The table lists density, mean nearest-neighbour distance and maximum zone-centre phonon frequency without LO shift for 11 crystals that contain tin, calculated with SevenNet-l3i5 in SevenNet 0.13.0.

| crystal | structure | density (g/cm³) | mean nearest-neighbour distance (Å) | max. phonon at Γ, no LO shift (cm⁻¹) |
|---|---|---|---|---|
| CdSi2SnO6 | C2/c | 4.76 | 1.769 | 968.8 |
| MgSnN2 | P3m1 | 4.90 | 2.072 | 599.4 |
| Hf2SnPbO6 | Amm2 | 8.88 | 2.092 | 682.4 |
| HfCu4SnO8 | P2/m | 6.79 | 1.950 | 678.3 |
| CaZr2SnSe6 | P4/mmm | 4.67 | 2.838 | 243.5 |
| TiSnO4 | Cmmm | 5.46 | 2.004 | 724.6 |
| Ni3Cu3Sn2 | R-3m | 9.16 | 2.549 | 226.5 |
| HfTiSn2O6 | Pmm2 | 6.58 | 2.011 | 771.8 |
| GaSnCl5 | Immm | 2.95 | 2.456 | 253.9 |
| Tl2SnI6 | Fm-3m | 5.43 | 3.164 | 144.6 |
| Ta2Sn2Pb4O13 | Imm2 | 8.74 | 2.091 | 821.6 |

Crystals with a larger mean nearest-neighbour distance tend to have a lower maximum zone-centre phonon frequency without LO shift. Against the trend, Ta2Sn2Pb4O13, although its mean nearest-neighbour distance (2.091 Å) is larger than that of HfCu4SnO8 (1.950 Å), has a maximum zone-centre phonon frequency without LO shift of 821.6 cm⁻¹, which is higher than the 678.3 cm⁻¹ of HfCu4SnO8. The mean nearest-neighbour distance is largest for Tl2SnI6 (3.164 Å) and smallest for CdSi2SnO6 (1.769 Å).